This table gives calculated values of the volume per atom, band gap and transverse speed of sound for 13 crystals of space group P2/m, obtained with PBE in VASP. Unlike the calculated properties, the mean atomic mass requires nothing beyond the formula.

| crystal | volume per atom (Å³) | band gap (eV) | transverse speed of sound (km/s) | mean atomic mass (u) |
|---|---|---|---|---|
| AgW3 | 16.4 | 0.000 | 2.08 | 165 |
| HfWMo2N4 | 10.5 | 0.000 | 4.07 | 76 |
| Ti4Si3Ge | 15.1 | 0.000 | 3.42 | 44 |
| Y2ScAlN4 | 12.4 | 0.310 | 4.56 | 38 |
| Pb4TeSeS2 | 29.8 | 0.320 | 1.88 | 137 |
| LaSc2AlN4 | 12.9 | 0.373 | 4.19 | 39 |
| GaInCu2O4 | 12.8 | 0.404 | 2.72 | 47 |
| RuOsAs4 | 17.3 | 0.445 | 3.45 | 98 |
| AlInCu2O4 | 12.2 | 0.937 | 3.06 | 42 |
| Sc2AlGaN4 | 10.3 | 1.124 | 4.95 | 30 |
| ZrSi3O8 | 9.2 | 1.313 | 5.81 | 25 |
| InCu2BiO4 | 15.9 | 1.332 | 2.03 | 64 |
| Si3SnO8 | 9.1 | 2.718 | 5.51 | 28 |

ZrSi3O8 has the highest transverse speed of sound in the table (5.81 km/s). The lowest transverse speed of sound is found for Pb4TeSeS2 (1.88 km/s). As a rule, a higher mean atomic mass goes with a lower transverse speed of sound, though not in every case. The tendency does not hold for HfWMo2N4 and AlInCu2O4. The mean atomic mass of HfWMo2N4, 76 u, is higher than that of AlInCu2O4, 42 u, but its transverse speed of sound, 4.07 km/s, is higher than the 3.06 km/s of AlInCu2O4. Of the crystals in the table, 3 contain silicon. Their mean transverse speed of sound is 4.91 km/s, against 3.30 km/s for the remaining crystals.